# Crystals of space group Immm that contain platinum: shear modulus and density

The table below lists the shear modulus and density of 13 crystals of space group Immm that contain platinum, all calculated with PET-OMat-S in UPET.

<table>
<tr><th>crystal</th><th>shear modulus (GPa)</th><th>density (g/cm³)</th></tr>
<tr><td>Fe2CoPt</td><td>57</td><td>11.9</td></tr>
<tr><td>MnFeNiPt5</td><td>90</td><td>16.4</td></tr>
<tr><td>Al3CoPtRh</td><td>69</td><td>9.1</td></tr>
<tr><td>VPt2</td><td>108</td><td>16.6</td></tr>
<tr><td>Pt2Os</td><td>120</td><td>21.3</td></tr>
<tr><td>Al6Co2Pt</td><td>35</td><td>5.5</td></tr>
<tr><td>Pd2Pt4Si2Ge</td><td>50</td><td>12.8</td></tr>
<tr><td>MnFeNi5Pt</td><td>92</td><td>10.5</td></tr>
<tr><td>Co2PtGe6</td><td>28</td><td>8.5</td></tr>
<tr><td>MnCoNi5Pt</td><td>88</td><td>10.6</td></tr>
<tr><td>Mn2Pt</td><td>61</td><td>11.8</td></tr>
<tr><td>FeCoNi5Pt</td><td>93</td><td>10.8</td></tr>
<tr><td>Co2PtSi6</td><td>47</td><td>6.4</td></tr>
</table>

There is a tendency here: the higher the density, the higher the shear modulus. It does not hold for every pair. Compared with MnFeNi5Pt, Pd2Pt4Si2Ge has the higher density (12.8 g/cm³ against 10.5 g/cm³), yet its shear modulus of 50 GPa is lower than the 92 GPa of MnFeNi5Pt.

Among the crystals in the table, 7 contain cobalt. Their mean density is 9.0 g/cm³, whereas the mean for the others is 14.9 g/cm³. The highest density in this table is that of Pt2Os, 21.3 g/cm³, while the lowest is that of Al6Co2Pt, 5.5 g/cm³.